Calculations with PBE in VASP provided the defect formation energy, maximum atomic spin moment and maximum gap near the Fermi level for the 13 point defects in crystals that contain sulfur in the following table.

\begin{tabular}{lrrrrr}
\hline
crystal & crystal structure & defect & defect formation energy (eV) & max. spin moment of an atom (μB) & max. gap near the Fermi level (eV) \\
\hline
BaFe2S4 & I4/m & Ba vacancy, cell of 27 atoms & 5.5 & 2.29 & 0.215 \\
Li5CuSO2 & P4/mmm & S-on-Cu antisite, cell of 36 atoms & 1.5 & 0.31 & 2.460 \\
AlInHgSe2S2 & C2 & In vacancy, cell of 34 atoms & 3.3 & 0.27 & 0.664 \\
LiHS & Pcca & H vacancy (site 2 of 2), cell of 47 atoms & 1.6 & 0.47 & 3.225 \\
NbCu3Se3S & R3m & Nb vacancy, cell of 31 atoms & 5.3 & 0.12 & 0.924 \\
MnGa2S4 & I-4 & Mn-on-Ga antisite (site 1 of 2), cell of 35 atoms & 1.1 & 4.21 & 0.810 \\
AlGaCu2S4 & I-4 & Cu vacancy (site 1 of 2), +2.25\% biaxial strain in the (001) plane, cell of 31 atoms & 0.8 & 0.08 & 1.247 \\
Al2S3 & P6\_1 & Al vacancy (5-fold site), cell of 29 atoms & 5.3 & 0.30 & 1.417 \\
PtS2 & – & Pt vacancy, sheet, cell of 35 atoms & 5.0 & 0.34 & 0.931 \\
Ga2SeS & – & Ga-on-Se antisite, sheet, cell of 36 atoms & 3.1 & 0.16 & 0.787 \\
LiAlS2 & P3m1 & Al-on-S antisite (next to 3 Al and 1 Li), cell of 36 atoms & 4.7 & 0.08 & 0.890 \\
MnSO4 & Cmcm & S interstitial, cell of 37 atoms & 3.1 & 4.53 & 1.383 \\
MnS & R-3m & S vacancy, cell of 27 atoms & 1.9 & 4.16 & 0.586 \\
\hline
\end{tabular}

Averaged over the 3 crystals that contain manganese, the maximum atomic spin moment is 4.30 μB, compared with 0.44 μB for the rest. Sorting the entries by maximum atomic spin moment gives no recognizable pattern in the defect formation energy.